Table of minimum direct gap, density and mean nearest-neighbour distance for crystals that contain zinc

The table holds calculated minimum direct gap, density and mean nearest-neighbour distance. It covers 14 crystals that contain zinc. The method is WC, and the program is SIESTA 5.4.2.

```
crystal            minimum direct gap (eV)  density (g/cm³)  mean nearest-neighbour distance (Å)
ZnCd5Te6 (P31m)                        0.9            5.897                                2.725
MgZn2CdTe4 (P3m1)                      1.0            5.136                                2.698
K4ZnSb2 (C222_1)                       1.0            2.919                                3.093
ZnIn2O4 (spinel)                       1.2            6.597                                2.076
ZnPb3Se4 (P3m1)                        1.2            6.280                                2.732
MgZn5O6 (P-3m1)                        1.5            6.466                                2.120
Y3ZnTlP4 (P-43m)                       1.7            4.178                                2.623
ScZnInO4 (R3m)                         1.8            5.429                                2.032
Zn3CdS4 (Cm)                           1.9            4.339                                2.360
ZnGaPS (R3m)                           1.9            4.129                                2.342
Mg3ZnSe4 (P3m1)                        2.0            3.662                                2.537
ZnBe3Se4 (P3m1)                        2.7            4.644                                2.251
ZnAl6SiN8 (Pm)                         2.8            3.629                                1.853
ZnSnF6 (R-3)                           3.7            4.715                                2.014
```

A larger minimum direct gap tends to go with a smaller mean nearest-neighbour distance. Mg3ZnSe4 and ZnIn2O4 are one exception to this. The minimum direct gap of Mg3ZnSe4 is larger (2.0 eV against 1.2 eV). Its mean nearest-neighbour distance is larger (2.537 Å against 2.076 Å). The minimum direct gap ranges from 0.9 eV for ZnCd5Te6 to 3.7 eV for ZnSnF6.